Calculated Poisson's ratio, volume per atom and formation energy of crystals that contain nickel

The table below lists the Poisson's ratio, volume per atom and formation energy of 8 crystals that contain nickel, all calculated with SevenNet-0 in SevenNet.

```
crystal      structure  Poisson's ratio  volume per atom (Å³)  formation energy (eV/atom)
ScNi2Ge2        I4/mmm             0.42                  15.1                     -0.6156
LuGa2Ni2C       I4/mmm             0.36                  14.6                     -0.1941
Ni2Pt2Si3Ge         Pm             0.40                  14.1                     -0.5456
NiRuSiGe            Pm             0.39                  13.7                     -0.4408
Ni2PdPt           C2/m             0.36                  13.5                      0.0024
Ni3Si2Ge            Pm             0.41                  12.3                     -0.3671
Co3Ni3Mo2         P4mm             0.36                  11.8                     -0.1288
Fe2CoNi           Pmm2             0.36                  11.4                     -0.0517
```

Broadly, where the Poisson's ratio is higher, the formation energy is lower. One departure concerns Ni3Si2Ge and Ni2Pt2Si3Ge. With 0.41, Ni3Si2Ge has a higher Poisson's ratio than Ni2Pt2Si3Ge with 0.40, but its formation energy is higher: -0.3671 eV/atom compared with -0.5456 eV/atom. Of the crystals listed, 4 contain germanium. Their Poisson's ratio averages 0.41, against 0.36 for the remaining ones. The calculations do not establish that every crystal in this set can be made. Some exist only on paper.